# Results for crystals that contain oxygen: minimum direct gaps

We calculated the minimum direct gaps of 9 crystals that contain oxygen with revPBE, using GPAW 26.7.0, and collect the results here. Before these calculations, all structures had been relaxed with PBEsol. The mean atomic mass is not a result of the calculations. It follows directly from the formula.

```
crystal           structure  mean atomic mass (u)  minimum direct gap (eV)
CO2                  P6_222                    15                    6.417
SiO2                   Ima2                    20                    7.003
SiO2                 C222_1                    20                    6.420
Li2TaNbO6                R3                    38                    3.583
ScTaO4                 C2/c                    48                    3.869
SnO2               I4_1/amd                    50                    2.060
ScBiO3                 P3m1                    60                    1.472
ScBiO3     cubic perovskite                    60                    1.107
Cs3VO4                I-42m                    64                    3.541
```

Of all the crystals listed, SiO2 (Ima2) has the largest minimum direct gap (7.003 eV) and ScBiO3 (cubic perovskite) the smallest (1.107 eV). As a rule, the mean atomic mass is lower where the minimum direct gap is larger, with some exceptions. Compare SiO2 (Ima2) and CO2. The minimum direct gap is larger for SiO2 (Ima2) (7.003 eV against 6.417 eV), but the mean atomic mass of SiO2 (Ima2) is higher (20 u against 15 u), contrary to the trend.